We calculated minimum optical phonon frequency and estimated Vickers hardness for 12 crystals that contain phosphorus with PET-OMat-S in UPET, and the results are collected in the table below.

| crystal | structure | min. optical phonon at Γ (cm⁻¹) | estimated Vickers hardness (GPa) |
|---|---|---|---|
| Al6PN5 | Cm | 136 | 13.6 |
| Al2PN | Pmc2_1 | 129 | 9.7 |
| AlGa5As2P4 | Cm | 63 | 6.9 |
| Ga5InP6 | P3m1 | 43 | 6.7 |
| Al5GaAs3P3 | P3m1 | 49 | 6.5 |
| Al2In3P5 | I-4m2 | 58 | 5.6 |
| AlIn4P5 | R3m | 40 | 5.0 |
| Ga3In2As4P | I-4m2 | 49 | 4.9 |
| GaIn5As3P3 | P3m1 | 31 | 4.4 |
| In7As3P4 | R3m | 27 | 4.4 |
| AlIn2SbP2 | Imm2 | 54 | 4.3 |
| AlIn6Sb4P3 | R3m | 21 | 3.3 |

- For minimum optical phonon frequency, the range runs from 21 cm⁻¹ for AlIn6Sb4P3 up to 136 cm⁻¹ for Al6PN5.
- Sorting by minimum optical phonon frequency mostly sorts by estimated Vickers hardness as well: crystals with a higher minimum optical phonon frequency generally show a higher estimated Vickers hardness.
- Compare AlIn2SbP2 with AlIn4P5: AlIn2SbP2 has the higher minimum optical phonon frequency, 54 cm⁻¹ against 40 cm⁻¹, and still its estimated Vickers hardness is lower, 4.3 GPa against 5.0 GPa.
- Crystals that contain indium (8 of them) average 40 cm⁻¹ in minimum optical phonon frequency, compared with 94 cm⁻¹ for the remainder.